Using MACE-MPA-0 in MACE, we obtain the density and mean nearest-neighbour distance of 7 crystals of space group P2_1/m. The table below lists the results. The mean atomic mass is given by the formula and is not a calculated result.

| crystal | mean atomic mass (u) | density (g/cm³) | mean nearest-neighbour distance (Å) |
|---|---|---|---|
| ZrHfSe4 | 97.60 | 6.9 | 2.71 |
| ZrTiSe4 | 75.83 | 5.6 | 2.65 |
| ZrHfSi2 | 81.47 | 7.8 | 2.58 |
| ZrHf2C3 | 80.71 | 10.5 | 2.33 |
| Ag3SnP7 | 59.92 | 4.8 | 2.32 |
| TaNbO5 | 50.55 | 5.8 | 1.90 |
| LaCN2Cl | 42.88 | 4.5 | 1.86 |

In most cases, a crystal with a higher mean atomic mass also has a larger mean nearest-neighbour distance. ZrHfSi2 and ZrTiSe4 go against this tendency: ZrHfSi2 has the higher mean atomic mass (81.47 u against 75.83 u), yet its mean nearest-neighbour distance is smaller (2.58 Å against 2.65 Å). ZrHfSe4 has the largest mean nearest-neighbour distance in the table, 2.71 Å, and LaCN2Cl has the smallest, 1.86 Å.